The table below lists the volume per atom, static permittivity and birefringence of 8 crystals that contain sulfur. All values were calculated with PBEsol in the unnamed code.

| crystal | structure | volume per atom (Å³) | static relative permittivity | birefringence, extraordinary less ordinary index |
|---|---|---|---|---|
| Mg2SeS | R3m | 24.3 | 7.07 | 0.0104 |
| Be4SeS3 | P-43m | 14.8 | 7.41 | 0.0000 |
| MgZn3S4 | P-43m | 20.0 | 8.43 | 0.0000 |
| Be4S3O | P-43m | 12.1 | 8.51 | 0.0000 |
| Be2InCuS4 | I-42m | 17.2 | 9.65 | 0.0543 |
| NaYS2 | R-3m | 22.1 | 13.24 | −0.3093 |
| MgS | NiAs type | 17.5 | 13.56 | 0.0070 |
| Mg6Se5S | P-62m | 19.8 | 15.37 | 0.0014 |

At the top end, the birefringence of Be2InCuS4 was 0.0543. At the bottom end was NaYS2, with a birefringence of -0.3093. No clear relation between volume per atom and birefringence could be seen in this table.